Formation energy and band gap in crystals that contain sodium

For 8 crystals that contain sodium, the formation energy and band gap given below were obtained from PBE calculations performed in VASP.

| crystal | structure | formation energy (eV/atom) | band gap (eV) |
|---|---|---|---|
| Na4IN | P-6m2 | 0.029 | 0.00 |
| Na3Au3Sb2 | R-3m | -0.376 | 0.00 |
| Na8InAg3Pb4 | P-6m2 | -0.089 | 0.00 |
| Na8Li3InPb4 | P-6m2 | -0.136 | 0.00 |
| Na3Sb | P6_3/mmc | -0.437 | 0.40 |
| NaScF4 | R-3m | -3.516 | 6.10 |
| BaNa4N2 | I4_1/amd | 0.117 | 0.00 |
| NaLiHg2Te2 | P-3m1 | -0.337 | 0.00 |

The lowest formation energy in the table is that of NaScF4 (-3.516 eV/atom), and the highest formation energy is that of BaNa4N2 (0.117 eV/atom). Across the table, band gap and formation energy tend to run in opposite directions: crystals with a larger band gap mostly have a lower formation energy. Calculated band gaps at the PBE level are typically smaller than those measured.